Minimum direct gap, lattice parameter a and density computed for a set of crystals of space group P4/mmm that contain sulfur

Calculations with LAK in VASP gave the minimum direct gap, lattice parameter a and density of the 6 crystals of space group P4/mmm that contain sulfur listed here. Unlike the other columns, the mean atomic mass was obtained from the formula alone.

\begin{tabular}{lrrrr}
\hline
crystal & minimum direct gap (eV) & mean atomic mass (u) & a (Å) & density (g/cm³) \\
\hline
Mg3ZnS4 & 2.48 & 33.3 & 3.67 & 3.170 \\
MgCdS2 & 2.36 & 50.2 & 3.82 & 4.221 \\
TiPbSO2 & 0.74 & 63.8 & 3.99 & 6.684 \\
HfPbSO2 & 2.25 & 89.9 & 4.13 & 8.425 \\
Pb2SeS & 1.07 & 131.4 & 4.38 & 7.337 \\
Pb2TeS & 0.74 & 143.5 & 4.54 & 7.213 \\
\hline
\end{tabular}

The ordering by mean atomic mass matched the ordering by lattice parameter a exactly. Pb2TeS had the largest lattice parameter a in the table (4.54 Å), and Mg3ZnS4 had the smallest lattice parameter a (3.67 Å).